Below you will find 15 crystals of two elements. Their formation energy, volume per atom and density were computed with PBEsol in VASP. The mean atomic mass in the table is not a calculated result. It follows directly from the formula.

```
crystal            formation energy (eV/atom)  volume per atom (Å³)  mean atomic mass (u)  density (g/cm³)
PtBi2 (CdI2 type)                       −0.20                26.426                   204           12.841
RhRu7 (Amm2)                             0.00                13.333                   101           12.617
TaC (P6_3mc)                            −0.04                13.760                    96           11.643
HfTi (Cm)                                0.04                19.157                   113            9.811
TiPd2 (Immm)                            −0.64                14.820                    87            9.737
Cu7Rh (P-6m2)                            0.26                12.856                    68            8.844
BiSb (P2/c)                              0.01                32.359                   165            8.486
Zr2Rh (I4/mcm)                          −0.57                19.210                    95            8.222
GaIn (R-3m)                              0.06                22.018                    92            6.959
EuS (rock salt)                         −2.27                23.311                    92            6.554
Ge3Sb4 (P6_3/m)                          0.27                32.560                   101            5.136
CaAs3 (C2/m)                            −0.57                22.205                    66            4.951
Si6C5 (C2/m)                             0.54                 9.292                    21            3.713
TaCl4 (P4/mcc)                          −1.32                30.805                    65            3.479
MgS (P4_2/mnm)                          −1.39                23.493                    28            1.992
```

If you compare pairs of crystals, the one with the higher mean atomic mass mostly also has the higher density. An example that breaks the pattern: Ge3Sb4 (mean atomic mass 101 u, density 5.136 g/cm³) and TiPd2 (mean atomic mass 87 u, density 9.737 g/cm³). Although the mean atomic mass of Ge3Sb4 is higher, its density is lower. For Ge3Sb4 the larger volume per atom decides the comparison. At 32.560 Å³ against 14.820 Å³ for TiPd2, it ends up less dense than TiPd2 despite its heavier atoms. BiSb is also an exception when compared with TaC. Its mean atomic mass is higher, 165 u compared with 96 u, while its density is lower, 8.486 g/cm³ compared with 11.643 g/cm³. BiSb is less dense than TaC even though its atoms are heavier. The reason is that they take up more room: 32.359 Å³ per atom against 13.760 Å³. PtBi2 comes out on top in density, at 12.841 g/cm³, while MgS sits at the bottom with 1.992 g/cm³.